Here are 10 crystals that contain manganese with their formation energy, density and volume per atom. These values come from MACE-MPA-0 calculations run in MACE 0.3.16. The mean atomic mass column needs no calculation at all, since the formula fixes it.

```
crystal              formation energy (eV/atom)  mean atomic mass (u)  density (g/cm³)  volume per atom (Å³)
MnCoB2 (P2_1/m)                         -0.4334                  33.9            7.180                   7.8
CaMnSi (P4/nmm)                         -0.3895                  41.0            3.414                  20.0
MnCu2SiS4 (Pmn2_1)                      -0.5283                  42.3            3.743                  18.8
Mn2CoSi (F-43m)                         -0.3997                  49.2            7.539                  10.8
MnCu2SnS4 (I-42m)                       -0.4281                  53.6            4.323                  20.6
V2MnCo (P4/mmm)                         -0.2084                  53.9            7.475                  12.0
YMn2Ge2C (P4/mmm)                       -0.4100                  59.3            6.921                  14.2
Mn3Fe3Sn2N2 (P-4m2)                     -0.1072                  59.8            8.254                  12.0
MnCo2Ni2W5 (P4/mmm)                      0.2015                 120.9           15.067                  13.3
MnCoPt6 (R-3m)                          -0.0093                 160.5           17.360                  15.4
```

In this set, MnCo2Ni2W5 has the highest formation energy, 0.2015 eV/atom, and MnCu2SiS4 the lowest, -0.5283 eV/atom. Looking down the columns, crystals with a higher formation energy usually also show a higher mean atomic mass. For CaMnSi and MnCu2SnS4, the formation energy is -0.3895 eV/atom and -0.4281 eV/atom, and the mean atomic mass is 41.0 u and 53.6 u. Here the crystal with the higher formation energy has the lower mean atomic mass, against the tendency. The mean formation energy is -0.4392 eV/atom for the 3 crystals that contain silicon and -0.1993 eV/atom for all the others.

Bear in mind that some of these crystals exist only on paper, and calculations of this kind cannot tell whether all of them can be made.